A computational survey of formation energy and volume per atom in crystals of space group Cmcm that contain aluminium

We report the formation energy and volume per atom of 18 crystals of space group Cmcm that contain aluminium, calculated at the PBE level with VASP 6.6.1. The column for mean atomic mass is taken from the formula and is not a result of the calculations.

| crystal | mean atomic mass (u) | formation energy (eV/atom) | volume per atom (Å³) |
|---|---|---|---|
| Zr3AlN | 63 | -1.00 | 17.57 |
| Al2GaN3 | 28 | -0.91 | 10.49 |
| TmAl4Ni | 56 | -0.54 | 17.00 |
| LuAl4Ni | 57 | -0.52 | 16.88 |
| Sr2Al9Ni3 | 42 | -0.40 | 17.02 |
| ErAl10Fe2 | 42 | -0.35 | 15.54 |
| Nd2Mn3Al9 | 50 | -0.32 | 17.61 |
| HoMnAl4 | 55 | -0.30 | 17.82 |
| TmMn2Al10 | 42 | -0.29 | 15.87 |
| PrAl8Cd2Ni2 | 54 | -0.28 | 17.00 |
| Al2GaP3 | 36 | -0.25 | 20.21 |
| MgAl2Cu | 35 | -0.19 | 16.63 |
| Zn2Al4Co | 43 | -0.15 | 15.05 |
| V2Al5Ge5 | 50 | -0.15 | 16.73 |
| Al2GaAs3 | 58 | -0.14 | 22.93 |
| Nd5MgMn2Al2 | 91 | -0.03 | 26.37 |
| Al2GaSb3 | 81 | 0.10 | 29.03 |
| Al2In | 56 | 0.15 | 20.93 |

In broad terms, the volume per atom tends to be larger where the mean atomic mass is higher. One exception is LuAl4Ni relative to Al2GaP3. The mean atomic mass is 57 u for LuAl4Ni and 36 u for Al2GaP3, but the volume per atom of LuAl4Ni, 16.88 Å³, is smaller than the 20.21 Å³ of Al2GaP3. Values of the volume per atom range from 10.49 Å³ for Al2GaN3 to 29.03 Å³ for Al2GaSb3. As is usual for PBE, the computed volumes are slightly too large and the densities correspondingly slightly too low.